Each of the 10 films with (100) faces in the table has been treated with PBE in GPAW 26.7.0, and the work function and surface energy given there are the results of these calculations.

```
crystal,crystal structure,film,work function (eV),surface energy (J/m²)
Sc5InN6(100),C2/m,4.8 Å,3.476,2.93
IrO2(100),rutile,4.5 Å,5.982,1.80
TaAsP(100),C2/m,12.0 Å,4.674,1.54
Co2NiSi6(100),I4/mmm,3.8 Å,4.707,1.50
MoP2(100),C2/m,11.2 Å,4.635,1.45
Ni3Sn(100),Pmmn,6.4 Å,4.741,1.40
TiAl4(100),C2/m,10.9 Å,4.429,1.35
Y3Al2(100),P4_2/mnm,4.1 Å,3.186,1.23
CaPd2Ge2(100),I4/mmm,4.4 Å,4.014,0.89
TiIrO4(100),I-4m2,5.8 Å,5.718,0.84
```

At the upper end of the work function values stands IrO2(100) with 5.982 eV. The lower end is held by Y3Al2(100), with 3.186 eV. No clear relation between work function and surface energy emerges from this table.